**Table of maximum zone-centre phonon frequency without LO shift, minimum optical phonon frequency and volume per atom for crystals of four elements**

In this experiment the maximum zone-centre phonon frequency without LO shift, minimum optical phonon frequency and volume per atom of 12 crystals of four elements were computed with SevenNet-0, and SevenNet was used for all runs. The table collects the results.

```
crystal	max. phonon at Γ, no LO shift (cm⁻¹)	min. optical phonon at Γ (cm⁻¹)	volume per atom (Å³)
Mg2ZrHfO6 (P4/mmm)	841.6	-242.1	13.80
Ca2NbBiO6 (P4/mmm)	731.8	-228.1	15.12
TaInN2F2 (P-4m2)	618.4	-69.2	11.68
Nb2VCN2 (P-3m1)	555.1	84.5	10.51
Ti2RuBiO6 (R3)	543.9	77.2	11.67
RbNaMgF4 (P4/mmm)	486.2	-117.6	17.60
RbInCuN2 (P-4m2)	464.4	-111.0	19.68
CeWPb2S6 (P4/mmm)	401.5	-102.8	26.20
FeCoNi2Si8 (Cm)	371.7	66.5	13.14
GaInAsP (R3m)	305.4	64.4	25.08
KIn2AgSe2 (P-3m1)	164.8	42.1	27.32
Cd2Hg2Te3Se (Pmm2)	149.2	22.8	35.13
```

As a rule, where the volume per atom is larger, the maximum zone-centre phonon frequency without LO shift is lower. The tendency does not hold for Mg2ZrHfO6 compared with Nb2VCN2. With 13.80 Å³ its volume per atom is larger than the 10.51 Å³ of Nb2VCN2, while its maximum zone-centre phonon frequency without LO shift of 841.6 cm⁻¹ is higher than 555.1 cm⁻¹. The volume per atom spans from 10.51 Å³ for Nb2VCN2 to 35.13 Å³ for Cd2Hg2Te3Se. A remark on reading the table: imaginary phonon frequencies are written as negative numbers. If one occurs, the structure cannot be stable in this form.